Crystals of space group C2/m, calculated density of states near the Fermi level, volume per atom, minimum optical phonon frequency and band gap

This table covers 6 crystals of space group C2/m. Listed are density of states near the Fermi level, volume per atom, minimum optical phonon frequency and band gap, calculated at the PBE level with GPAW.

```
crystal  DOS within 0.2 eV of the Fermi level (states/eV per atom)  volume per atom (Å³)  min. optical phonon at Γ (cm⁻¹)  band gap (eV)
TiGa6W                                                        0.28                15.640                               87            0.0
Cu2PdPt                                                       0.48                13.950                              106            0.0
TaNbAl6                                                       0.14                15.994                              142            0.0
TaNbGa6                                                       0.18                16.122                               83            0.0
NaLaGa8                                                       0.23                21.140                               34            0.0
InCuTe2                                                       0.66                25.233                               40            0.0
```

The highest minimum optical phonon frequency in the table belongs to TaNbAl6 at 142 cm⁻¹, the lowest to NaLaGa8 at 34 cm⁻¹. Minimum optical phonon frequency generally runs against volume per atom: crystals whose volume per atom is larger mostly have a lower minimum optical phonon frequency. TaNbAl6 and TiGa6W run against this tendency. TaNbAl6 has the larger volume per atom, 15.994 Å³ against 15.640 Å³, yet its minimum optical phonon frequency is higher: 142 cm⁻¹ against 87 cm⁻¹. A similar volume per atom does not mean a similar minimum optical phonon frequency: TaNbAl6 and TaNbGa6 have 15.994 Å³ and 16.122 Å³, but 142 cm⁻¹ and 83 cm⁻¹. Densities calculated with PBE are usually slightly too low, because the volumes come out slightly larger than measured.